For 17 crystals that contain scandium, the shear modulus and bulk modulus were calculated with SevenNet-l3i5, using SevenNet. The results are given in the following table.

| crystal | structure | shear modulus (GPa) | bulk modulus (GPa) |
|---|---|---|---|
| Sc2CdTe4 | I-4 | 8 | 21.03 |
| Sc2CdO4 | I-4 | 18 | 67.55 |
| Ca2Sc2As2C | P-6m2 | 25 | 72.93 |
| ScCu2IN2 | I-4m2 | 29 | 126.68 |
| ScTiBi2O6 | R3 | 31 | 53.95 |
| Sc2TaNbFe2Ru2 | Pma2 | 42 | 144.47 |
| ScVSi2S2 | P4mm | 43 | 93.83 |
| Sc2HfSiO7 | Cm | 44 | 122.75 |
| ScGaBi2O6 | R3 | 48 | 101.95 |
| ScGaN2 | P3m1 | 50 | 150.18 |
| CaSc2SnO6 | R-3 | 65 | 121.43 |
| ScAlGa2O6 | R3 | 85 | 191.91 |
| Sc4Al3GaIn2N10 | Cm | 88 | 202.69 |
| ScTaO4 | P2_1/c | 92 | 195.30 |
| Sc4AlGaN6 | C2/m | 93 | 198.63 |
| Sc2AlN3 | P-3m1 | 104 | 204.05 |
| ScAl3O6 | R-3 | 106 | 175.82 |

The shear modulus ranges from 8 GPa for Sc2CdTe4 to 106 GPa for ScAl3O6. The data show that a higher bulk modulus is usually found alongside a higher shear modulus. Compared with Sc4Al3GaIn2N10, ScAl3O6 has a higher shear modulus, 106 GPa against 88 GPa. Its bulk modulus, however, is lower: 175.82 GPa against 202.69 GPa. Another exception is found for ScVSi2S2 and ScCu2IN2. Although ScVSi2S2 has the higher shear modulus (43 GPa, against 29 GPa for ScCu2IN2), its bulk modulus of 93.83 GPa is lower than that of ScCu2IN2, which is 126.68 GPa. The mean shear modulus is 95 GPa among the 5 crystals that contain aluminium and 41 GPa among the remainder.